# Crystals of three elements compared by density, band gap and mean nearest-neighbour distance

Below you'll find density, band gap and mean nearest-neighbour distance for 10 crystals of three elements. These are calculated values (PBE+D3(BJ), run in the unnamed code). The mean atomic mass isn't a calculated result. It follows directly from the formula.

```
crystal,density (g/cm³),mean atomic mass (u),band gap (eV),mean nearest-neighbour distance (Å)
WMoSe4 (Pmma),8.33,99.3,0.77,2.5293
TaGaTe4 (P2/m),7.75,126.8,0.00,2.7796
NbMo3S8 (Pm),4.97,53.1,0.00,2.4188
TiCl2F2 (Cmmm),2.26,31.4,1.26,2.0656
AlB3N4 (P-6m2),2.32,14.4,3.38,1.5611
W3MoSe8 (Pmm2),8.93,106.6,0.82,2.5315
ZrSnSe4 (P2/m),5.78,87.6,0.00,2.6967
WTeSe (R3m),9.84,130.1,0.74,2.6026
NbCoTe2 (P2_1/c),7.96,101.8,0.00,2.5383
Hg2AsCl (R3m),6.99,127.9,0.00,2.6373
```

As a rule, a larger band gap goes along with a smaller mean nearest-neighbour distance in this table, though it doesn't hold for every pair. A case that breaks the pattern is WTeSe. Its band gap is larger than that of NbMo3S8 (0.74 eV vs. 0.00 eV), and still its mean nearest-neighbour distance is larger, 2.6026 Å against 2.4188 Å for NbMo3S8.